The table below lists the change in volume per atom and maximum gap near the Fermi level of 9 point defects in crystals that contain oxygen, all calculated with PBE in VASP 6.6.1.

| crystal | crystal structure | defect | change in volume (%) | max. gap near the Fermi level (eV) |
|---|---|---|---|---|
| Ba2HfTiO6 | P4/mmm | Sc-doped, cell of 40 atoms | 1.816 | 2.309 |
| CeO2 | fluorite | 25% N | 1.799 | 1.159 |
| KNbO3 | R3m | 16.7% Cl | 9.027 | 1.365 |
| SiO2 | P6_322 | B-doped, cell of 36 atoms | −3.610 | 5.191 |
| MgZnO2 | P-4m2 | 25% In, +2% biaxial strain in the (001) plane | 5.027 | 1.114 |
| Ti3N2O3 | Cm | 8.33% Nb | 1.015 | 1.638 |
| BaTiO3 | Amm2 | 8.33% Cl, +0.5% biaxial strain in the (001) plane | 2.653 | 1.901 |
| MgZn3O4 | P-43m | Cu-doped, cell of 32 atoms | −0.265 | 0.427 |
| Li5TaO5 | C2/m | 20% F | 2.769 | 3.718 |

At the top stands B-doped SiO2, whose maximum gap near the Fermi level of 5.191 eV is the largest in the table. At the other end lies Cu-doped MgZn3O4, at 0.427 eV. No clear link between change in volume per atom and maximum gap near the Fermi level emerges from these rows.